### Table of lattice parameter a and density for crystals of space group Fd-3m that contain oxygen

For 12 crystals of space group Fd-3m that contain oxygen, the table gives the lattice parameter a and density as calculated with MACE-MPA-0 in MACE. Unlike the other columns, the mean atomic mass is not calculated but taken from the formula.

```
crystal     a (Å)  density (g/cm³)  mean atomic mass (u)
Hg2Pt2O7  10.3724            10.75                 82.12
TaTlO3    10.7625             9.24                 86.67
Lu2Ge2O7   9.8915             8.33                 55.20
Ta2Sn2O7  10.7213             7.67                 64.66
Nb2Hg2O7  10.6598             7.67                 63.54
Cd2Sb2O7  10.4236             6.81                 52.76
CsW2O6    10.5439             6.76                 66.29
In2Ge2O7   9.8696             6.73                 44.26
MnNiO2     8.8085             5.66                 36.41
LiGaO2     8.3325             4.99                 27.17
Fe3O4      8.6185             4.80                 33.08
CuO2       8.2313             4.55                 31.85
```

A larger lattice parameter a mostly goes with a higher mean atomic mass in this table. Nb2Hg2O7 goes against this tendency. Its lattice parameter a is larger than that of Hg2Pt2O7 (10.6598 Å against 10.3724 Å), yet its mean atomic mass, 63.54 u, is lower than the 82.12 u of Hg2Pt2O7.

Take Hg2Pt2O7 (lattice parameter a 10.3724 Å, mean atomic mass 82.12 u) and Cd2Sb2O7 (lattice parameter a 10.4236 Å, mean atomic mass 52.76 u): nearly the same lattice parameter a, but clearly different mean atomic mass. Of all the crystals listed, TaTlO3 has the largest lattice parameter a (10.7625 Å) and CuO2 the smallest (8.2313 Å).